# Crystals of three elements: computed effective electron mass and band gap

We calculated the effective electron mass and band gap of 9 crystals of three elements. The method was rev-vdW-DF2, and the program was VASP 6.6.1. The results are in the table. The crystal structures had been relaxed with PBE before these calculations. The mean atomic mass came from the formula alone, not from the calculations.

```
crystal            electron mass (mₑ)  band gap (eV)  mean atomic mass (u)
Al5GaN6 (Cm)                    0.286          3.603                 24.06
MgZnF4 (I4_1/amd)               0.466          4.305                 27.61
Zr3GeO8 (P2/m)                  0.586          2.247                 39.52
SiCO4 (Cc)                      0.723          5.623                 17.35
K2GeO3 (C2/c)                   0.514          2.500                 33.14
K2CO3 (C2/c)                    0.599          3.616                 23.03
MgGeO3 (C2/c)                   0.346          2.379                 28.99
ZnSiN2 (R-3m)                   0.424          2.118                 30.37
Ge2SnN4 (R3m)                   0.124          0.754                 45.71
```

Band gap and mean atomic mass tended to move in opposite directions. A larger band gap usually came with a lower mean atomic mass. MgZnF4 went against this. Its band gap was larger than that of Al5GaN6 (4.305 eV against 3.603 eV). Yet its mean atomic mass was higher: 27.61 u against 24.06 u. Of all the crystals, SiCO4 reached the largest band gap: 5.623 eV. Ge2SnN4 had the smallest band gap: 0.754 eV. Among the crystals that contain germanium, 4 in all, the band gap averaged 1.970 eV. The remaining crystals averaged 3.853 eV.